# Calculated Fermi velocity and maximum atomic spin moment for crystals of four elements

Below are Fermi velocity and maximum atomic spin moment of 6 crystals of four elements. All values come from PBEsol calculations in VASP 6.6.1. All structures had been relaxed with LDA before these calculations.

| crystal | mean Fermi velocity (×10⁵ m/s) | max. spin moment of an atom (μB) |
|---|---|---|
| MnCoNiPt (Pmmm) | 2.89 | 2.77 |
| RbTiSeS (Pmm2) | 1.32 | 0.84 |
| CoNiCuPt (Pmmm) | 2.56 | 1.72 |
| KTiSeS (Pmm2) | 1.30 | 0.84 |
| CsTiSeS (Pmm2) | 1.37 | 0.82 |
| FeCoNiPt (Pmmm) | 3.77 | 2.81 |

FeCoNiPt has the largest maximum atomic spin moment in the table, 2.81 μB. The smallest maximum atomic spin moment, 0.82 μB, belongs to CsTiSeS. Crystals with a higher Fermi velocity mostly have a larger maximum atomic spin moment. One exception is CsTiSeS compared with KTiSeS: its Fermi velocity is higher (1.37 ×10⁵ m/s against 1.30 ×10⁵ m/s), but its maximum atomic spin moment is smaller (0.82 μB against 0.84 μB). Averaged over the 3 crystals that contain sulfur, the maximum atomic spin moment is 0.83 μB. For the rest it is 2.43 μB.